Crystals of the WC type: elastic constant C44, lattice parameter c and formation energy

For 11 crystals of the WC type the calculated elastic constant C44, lattice parameter c and formation energy are given below. The calculations used PET-OMAD-S and were run in UPET 0.3.1.

```
crystal  C44 (GPa)  c (Å)  formation energy (eV/atom)
VN             245  2.621                      −1.414
YNb             20  5.162                       0.483
ZrN             78  2.891                      −1.572
TaP            191  3.335                      −1.014
TaN            184  2.869                      −1.356
HfN             92  2.877                      −1.592
MoN            100  2.828                      −0.533
ZrTe           103  3.857                      −0.992
YTe             54  3.976                      −1.404
NbN            184  2.859                      −1.351
CuPt            45  4.277                      −0.141
```

Broadly, a larger lattice parameter c comes with a lower elastic constant C44 in this table, although the pattern is not strict. For TaP and MoN the order is different: TaP has the larger lattice parameter c (3.335 Å versus 2.828 Å), while its elastic constant C44 (191 GPa) is higher than that of MoN (100 GPa). Averaged over the 6 crystals that contain nitrogen, the elastic constant C44 is 147 GPa. For the rest it is 83 GPa.